### Table of electron affinity, band gap and mean nearest-neighbour distance for films that contain sulfur

This table gives 11 films that contain sulfur with their electron affinity, band gap and mean nearest-neighbour distance, calculated in the unnamed plane-wave code with r2SCAN+rVV10.

| crystal | crystal structure | film | electron affinity (eV) | band gap (eV) | mean nearest-neighbour distance (Å) |
|---|---|---|---|---|---|
| Li3PS4(100) | I-42m | 5.5 Å | 2.878 | 3.1 | 2.140 |
| MgCdS2(11-20) | P3m1 | 10.2 Å | 3.646 | 2.8 | 2.431 |
| Zn4TeSe2S(11-20) | P3m1 | 10.0 Å | 3.464 | 2.2 | 2.384 |
| Mg2AlAgS4(100) | I-42m | 5.7 Å | 4.351 | 2.0 | 2.272 |
| Bi2SO2(100) | Pnnm | 7.6 Å | 3.140 | 2.0 | 2.273 |
| PbS(001) | rock salt | 12.1 Å | 2.941 | 1.7 | 2.713 |
| GaAg2BS4(100) | I-4 | 13.7 Å | 4.441 | 1.5 | 2.120 |
| AlCu2BS4(100) | I-4 | 7.6 Å | 4.269 | 1.4 | 2.021 |
| InTlS2(100) | I4/mcm | 15.5 Å | 4.704 | 1.3 | 2.686 |
| PdS2(010) | Pbca | 5.6 Å | 4.975 | 0.7 | 2.152 |
| Cu2GeSe2S(100) | Cmc2_1 | 17.3 Å | 4.351 | 0.6 | 2.278 |

- On the whole, electron affinity runs against band gap: the larger the band gap, the smaller the electron affinity, with exceptions.
- Compare MgCdS2(11-20) and PbS(001). MgCdS2(11-20) has a larger band gap (2.8 eV vs 1.7 eV), but its electron affinity is larger: 3.646 eV vs 2.941 eV.
- The largest band gap belongs to Li3PS4(100) (3.1 eV), the smallest band gap to Cu2GeSe2S(100) (0.6 eV).